Listed here are 9 crystals of space group C2 with their band gap, effective hole mass, effective electron mass and mean nearest-neighbour distance. The values were calculated with LDA, using SIESTA.

```
crystal	band gap (eV)	hole mass (mₑ)	electron mass (mₑ)	mean nearest-neighbour distance (Å)
Al2GaIn2As5	0.755	0.1	0.05	2.48
Al3In2As5	1.070	0.2	0.07	2.48
Ga2Cu2TeS3	0.790	0.3	0.12	2.31
YInGe2O7	2.820	1.2	0.34	1.84
Li2Ga2TeS3	2.507	0.5	0.32	2.35
MgZnSi2Sb2As2	0.439	0.1	0.07	2.47
NaIn2CuTe2Se2	0.350	0.1	0.06	2.55
CdGe2SnO7	1.753	2.6	0.24	1.83
Al2Cu2TeS3	1.354	0.4	0.27	2.30
```

No crystal in the table exceeds the mean nearest-neighbour distance of NaIn2CuTe2Se2, which is 2.55 Å, and none falls below that of CdGe2SnO7, which is 1.83 Å. As a rule, though not without exceptions, the crystals whose effective hole mass is larger have the smaller mean nearest-neighbour distance. The tendency does not hold for Al3In2As5 and MgZnSi2Sb2As2. With an effective hole mass of 0.2 mₑ, Al3In2As5 exceeds MgZnSi2Sb2As2 (0.1 mₑ), while its mean nearest-neighbour distance of 2.48 Å is larger than the 2.47 Å of MgZnSi2Sb2As2.